Below are 8 point defects in crystals that contain silicon. For each one the table gives the maximum gap near the Fermi level and maximum shift of a host atom, as calculated with r2SCAN+D3(BJ) in the unnamed plane-wave code.

| crystal | crystal structure | defect | max. gap near the Fermi level (eV) | max. shift of a host atom (Å) |
|---|---|---|---|---|
| Si3SnO8 | C2/m | O vacancy (next to 2 Si and 1 Sn), cell of 47 atoms | 3.97 | 0.439 |
| Mg2SiO4 | spinel | Si vacancy, cell of 55 atoms | 4.80 | 0.365 |
| SiGe3Sn2N8 | R3m | H interstitial, cell of 29 atoms | 1.97 | 0.364 |
| ZrSiC2 | R3m | Si interstitial, cell of 65 atoms | 1.04 | 0.214 |
| Si2GeN4 | Imma | Ge vacancy, cell of 55 atoms | 1.43 | 0.133 |
| Th2SiGeO8 | I-4m2 | Si vacancy, cell of 47 atoms | 3.80 | 0.083 |
| Zn2SiGeAs4 | I-4 | Si-on-Ge antisite, cell of 40 atoms | 1.12 | 0.065 |
| Si3SnC4 | P-43m | Sn vacancy, cell of 63 atoms | 0.90 | 0.053 |

The table spans maximum gap near the Fermi level values from 0.90 eV for the Sn vacancy in Si3SnC4 up to 4.80 eV for the Si vacancy in Mg2SiO4. On the whole, maximum gap near the Fermi level and maximum shift of a host atom go together here: where the maximum gap near the Fermi level is larger, the maximum shift of a host atom is usually larger too.

Counterexample: the Si vacancy in Th2SiGeO8, maximum gap near the Fermi level 3.80 eV, maximum shift of a host atom 0.083 Å, against the Si interstitial in ZrSiC2, maximum gap near the Fermi level 1.04 eV, maximum shift of a host atom 0.214 Å. The maximum gap near the Fermi level is larger for the Si vacancy in Th2SiGeO8, the maximum shift of a host atom smaller. Splitting the table, the 3 entries that contain oxygen come out at a mean maximum gap near the Fermi level of 4.19 eV, compared with 1.29 eV for the remainder.